Computed change in volume per atom, distance to the site's neighbours and density of states near the Fermi level of selected point defects in crystals that contain zinc

The table below gives the change in volume per atom, distance to the site's neighbours and density of states near the Fermi level of 8 point defects in crystals that contain zinc, all calculated with PBEsol in VASP.

```
crystal,crystal structure,defect,change in volume (%),mean distance to neighbours (Å),DOS within 0.4 eV of the Fermi level (states/eV per atom)
HfZn2,cubic Laves,25% Ta,-2.276,2.992,0.87
Y2Zn17,R-3m,5.88% Ni,-1.407,2.760,0.35
ZnNi3,Cu3Au type,12.5% Cu,-0.439,2.475,1.26
NbZn3,Cu3Au type,"Al-doped, cell of 32 atoms",0.192,2.754,0.33
Zn3Ag3Sn2,Pm,"8.33% Al, −0.5% biaxial strain in the (010) plane",0.682,2.853,0.30
Zn4Ni3Cu,I4/mmm,"8.33% Ag, +1.6% biaxial strain in the (001) plane",1.733,2.639,0.40
ZnCuO2,P3m1,"P-doped, cell of 36 atoms",2.509,2.206,0.64
Mg6ZnCrO8,P4/mmm,"P-doped, cell of 32 atoms",5.813,2.286,0.04
```

There is a general tendency for the distance to the site's neighbours to be smaller in crystals with a larger change in volume per atom. The tendency does not hold for Zn3Ag3Sn2 with 8.33% Al and ZnNi3 with 12.5% Cu. With a change in volume per atom of 0.682 %, Zn3Ag3Sn2 with 8.33% Al exceeds ZnNi3 with 12.5% Cu (-0.439 %), while its distance to the site's neighbours of 2.853 Å is larger than the 2.475 Å of ZnNi3 with 12.5% Cu. No crystal in the table exceeds the change in volume per atom of P-doped Mg6ZnCrO8, which is 5.813 %, and none falls below that of HfZn2 with 25% Ta, which is -2.276 %.